VASP was used to calculate maximum gap near the Fermi level, change in volume per atom, distance to the site's neighbours and substitution energy at the r2SCAN level for 15 tin-doped crystals that contain arsenic, and the table reports the values obtained.

```
crystal       crystal structure                      defect  max. gap near the Fermi level (eV)  change in volume (%)  mean distance to neighbours (Å)  substitution energy (eV)
KNa2AsO4                  I-42m  Sn-doped, cell of 32 atoms                               3.730                 3.177                           1.9579                     3.651
B3AsP2                     Imm2  Sn-doped, cell of 30 atoms                               1.050                 1.784                           2.2098                     2.641
Al3AsPN                    Imm2  Sn-doped, cell of 30 atoms                               0.515                 1.839                           2.4986                     2.271
AlGaAsP                     R3m  Sn-doped, cell of 28 atoms                               1.580                 1.827                           2.5647                     2.361
Al2Ga3As2P3                  Cm  Sn-doped, cell of 30 atoms                               1.656                 1.849                           2.5711                     2.438
Al2Ga4As3P3                  Pm  Sn-doped, cell of 24 atoms                               0.449                 3.221                           2.5754                     2.562
Al3As2P                   I-4m2  Sn-doped, cell of 30 atoms                               1.744                 1.071                           2.5993                     2.244
Al2SbAs                     R3m  Sn-doped, cell of 28 atoms                               0.634                -0.064                           2.6109                     1.420
Al3Ga3Sb4As2                 Cm  Sn-doped, cell of 24 atoms                               0.319                -0.058                           2.6246                     1.020
Ga3Sb2As                  I-4m2  Sn-doped, cell of 30 atoms                               0.210                 1.444                           2.6370                     1.096
AlInAsP                    Pmm2  Sn-doped, cell of 32 atoms                               1.195                 2.128                           2.6530                     2.148
AlIn3As2P2                 Cmm2  Sn-doped, cell of 32 atoms                               0.662                 1.586                           2.7038                     2.108
AlInAs2                   P-4m2  Sn-doped, cell of 32 atoms                               0.859                 2.374                           2.7068                     1.916
AlCdAsSe                    R3m  Sn-doped, cell of 28 atoms                               1.234                 2.881                           2.7229                     1.966
Al3GaSb3As                  R3m  Sn-doped, cell of 32 atoms                               0.397                 2.012                           2.8193                     1.181
```

A higher substitution energy is mostly accompanied by a smaller distance to the site's neighbours. Compare Sn-doped AlCdAsSe (substitution energy 1.966 eV, distance to the site's neighbours 2.7229 Å) with Sn-doped Al3Ga3Sb4As2 (substitution energy 1.020 eV, distance to the site's neighbours 2.6246 Å). Here the crystal with the higher substitution energy has the larger distance to the site's neighbours. Averaged over the 4 crystals that contain antimony, the substitution energy is 1.179 eV. Averaged over the rest, it is 2.391 eV. The largest value of substitution energy is found for Sn-doped KNa2AsO4, the smallest for Sn-doped Al3Ga3Sb4As2. The two values are 3.651 eV and 1.020 eV.

The defects carry no charge, and the pure elements serve as the reservoirs for exchanged atoms.